**Comparing lattice parameter b, Poisson's ratio and Young's modulus among crystals of space group P2/m that contain nitrogen**

We begin with a table of 9 crystals of space group P2/m that contain nitrogen. It shows the lattice parameter b, Poisson's ratio and Young's modulus of each crystal, calculated in UPET 0.3.1 with PET-MAD-S 1.6.

| crystal | b (Å) | Poisson's ratio | Young's modulus (GPa) |
|---|---|---|---|
| Y4Sc3InN8 | 3.3449 | 0.2105 | 287.32 |
| ZrHfRu2N4 | 3.2849 | 0.2710 | 388.83 |
| YSc5N6 | 3.2213 | 0.1699 | 362.73 |
| Sc3AlInN5 | 3.1537 | 0.2212 | 349.23 |
| Hf3Ti3CN5 | 3.1288 | 0.2381 | 372.61 |
| ZrHfTi6N8 | 3.0625 | 0.2467 | 369.90 |
| NbMo3N4 | 2.8707 | 0.2489 | 433.34 |
| TaMo3N4 | 2.8689 | 0.2567 | 413.43 |
| VMo3N4 | 2.8304 | 0.2462 | 435.98 |

The lattice parameter b ranges from 2.8304 Å for VMo3N4 to 3.3449 Å for Y4Sc3InN8. There is a general tendency for the lattice parameter b to be smaller where the Young's modulus is higher. The tendency does not hold for every pair. Compare ZrHfRu2N4 and Sc3AlInN5: ZrHfRu2N4 has the higher Young's modulus (388.83 GPa against 349.23 GPa), while its lattice parameter b is larger (3.2849 Å against 3.1537 Å). It is useful to divide the table into two groups. For the 3 crystals that contain molybdenum, the mean lattice parameter b is 2.8567 Å. For the other crystals it is 3.1993 Å.